**Comparing films with (110) faces that contain oxygen by electron affinity, mean nearest-neighbour distance and minimum direct gap**

Below you will find 6 films with (110) faces that contain oxygen. Their electron affinity, mean nearest-neighbour distance and minimum direct gap were calculated with r2SCAN, and the unnamed code was the program used.

```json
[
  {"crystal": "BeO(110)", "crystal structure": "P4_2/mnm", "film": "4.9 Å", "electron affinity (eV)": 1.8, "mean nearest-neighbour distance (Å)": 1.5347, "minimum direct gap (eV)": 5.76},
  {"crystal": "SnSiO4(110)", "crystal structure": "C222_1", "film": "15.4 Å", "electron affinity (eV)": 5.4, "mean nearest-neighbour distance (Å)": 1.6807, "minimum direct gap (eV)": 3.46},
  {"crystal": "ZnO(110)", "crystal structure": "P4_2/mnm", "film": "17.6 Å", "electron affinity (eV)": 4.7, "mean nearest-neighbour distance (Å)": 1.9162, "minimum direct gap (eV)": 1.33},
  {"crystal": "HfO2(110)", "crystal structure": "Pca2_1", "film": "7.2 Å", "electron affinity (eV)": 1.6, "mean nearest-neighbour distance (Å)": 2.0168, "minimum direct gap (eV)": 4.52},
  {"crystal": "ZrO2(110)", "crystal structure": "P2_1/c", "film": "7.3 Å", "electron affinity (eV)": 2.0, "mean nearest-neighbour distance (Å)": 2.0241, "minimum direct gap (eV)": 4.33},
  {"crystal": "Ba2Sn3O8(110)", "crystal structure": "C2/m", "film": "17.1 Å", "electron affinity (eV)": 2.5, "mean nearest-neighbour distance (Å)": 2.1257, "minimum direct gap (eV)": 2.65}
]
```

One trend stands out: when the minimum direct gap is larger, the electron affinity is in most cases smaller. Not every pair follows it. Compare BeO(110) and HfO2(110): the minimum direct gap of BeO(110) is 5.76 eV, that of HfO2(110) is 4.52 eV, but for the electron affinity we find 1.8 eV for BeO(110) and 1.6 eV for HfO2(110), so the electron affinity of BeO(110) is larger. A quick scan shows that the electron affinity ranges from 1.6 eV for HfO2(110) up to 5.4 eV for SnSiO4(110).